The following table gives calculated density of states near the Fermi level and mean nearest-neighbour distance for 9 crystals of space group I4/mmm. The calculations used PBEsol as implemented in VASP.

```
crystal	DOS within 0.2 eV of the Fermi level (states/eV per atom)	mean nearest-neighbour distance (Å)
LuC2	0.231	1.654
YMg2PO2	0.019	2.206
SrCo2P2	0.717	2.379
Al3Cu4	0.196	2.513
Cu8Ru	0.681	2.515
Cr2Tl	0.928	2.536
Si2Pb	0.464	2.693
Pt	1.091	2.703
Ti3Al4	0.789	2.758
```

The density of states near the Fermi level is highest for Pt, with 1.091 states/eV per atom, and lowest for YMg2PO2, with 0.019 states/eV per atom. Where the mean nearest-neighbour distance is larger, the density of states near the Fermi level is usually higher too. Si2Pb has a larger mean nearest-neighbour distance than SrCo2P2 (2.693 Å against 2.379 Å), yet its density of states near the Fermi level is lower, at 0.464 states/eV per atom against 0.717 states/eV per atom.